Using MACE with MACE-MPA-0, the formation energy, elastic constant C12, elastic constant C11 and Poisson's ratio were calculated for 8 crystals of three elements, and the table below gives the values.

```json
[
  {"crystal": "SrSi2Sn2", "structure": "P-3m1", "formation energy (eV/atom)": -0.0566, "C12 (GPa)": 50.70, "C11 (GPa)": 57, "Poisson's ratio": 0.4014},
  {"crystal": "Fe12PdPt3", "structure": "I4/mmm", "formation energy (eV/atom)": -0.0400, "C12 (GPa)": 75.03, "C11 (GPa)": 255, "Poisson's ratio": 0.3735},
  {"crystal": "V2ZnSe4", "structure": "spinel", "formation energy (eV/atom)": -0.6642, "C12 (GPa)": 55.76, "C11 (GPa)": 89, "Poisson's ratio": 0.3591},
  {"crystal": "Co2NiPd", "structure": "R-3m", "formation energy (eV/atom)": 0.0583, "C12 (GPa)": 141.95, "C11 (GPa)": 326, "Poisson's ratio": 0.3177},
  {"crystal": "InMo4Se8", "structure": "F-43m", "formation energy (eV/atom)": -0.5593, "C12 (GPa)": 56.44, "C11 (GPa)": 111, "Poisson's ratio": 0.3116},
  {"crystal": "KBiO3", "structure": "R-3", "formation energy (eV/atom)": -1.3533, "C12 (GPa)": 47.23, "C11 (GPa)": 95, "Poisson's ratio": 0.3016},
  {"crystal": "BaAuBi", "structure": "P6_3/mmc", "formation energy (eV/atom)": -0.7987, "C12 (GPa)": 30.90, "C11 (GPa)": 72, "Poisson's ratio": 0.2721},
  {"crystal": "YInN2", "structure": "P4/mmm", "formation energy (eV/atom)": -0.7097, "C12 (GPa)": 67.95, "C11 (GPa)": 304, "Poisson's ratio": 0.2441}
]
```

With 0.4014, SrSi2Sn2 shows the highest Poisson's ratio of the set, whereas YInN2, at 0.2441, shows the lowest Poisson's ratio. A tendency can be seen for the Poisson's ratio to be higher in crystals whose formation energy is higher. Compared with SrSi2Sn2, Co2NiPd has the higher formation energy (0.0583 eV/atom against -0.0566 eV/atom). Even so, its Poisson's ratio is lower: 0.3177 against 0.4014.